Table of work function, surface energy and density of states near the Fermi level for films with (100) faces

For 6 films with (100) faces, work function, surface energy and density of states near the Fermi level were computed using AM05 in SIESTA 5.4.2, and the results are collected below.

```
crystal        crystal structure    film  work function (eV)  surface energy (J/m²)  DOS within 0.2 eV of the Fermi level (states/eV per atom)
WO2(100)                  rutile  15.0 Å               5.795                   1.63                                                        0.2
Y2AlNi2(100)                Immm   4.1 Å               2.902                   1.62                                                        1.0
LaNi2Ge2(100)             I4/mmm   4.2 Å               3.652                   1.51                                                        0.8
HfPtSi2(100)              Pmn2_1   8.2 Å               4.128                   1.41                                                        0.4
ZnAl4Cu(100)                I422   9.3 Å               3.962                   1.38                                                        0.4
La2Bi(100)                I4/mmm   9.3 Å               2.146                   0.93                                                        1.4
```

Of all entries, WO2(100) has the largest work function (5.795 eV) and La2Bi(100) the smallest (2.146 eV). Broadly, where the work function is larger, the density of states near the Fermi level is lower.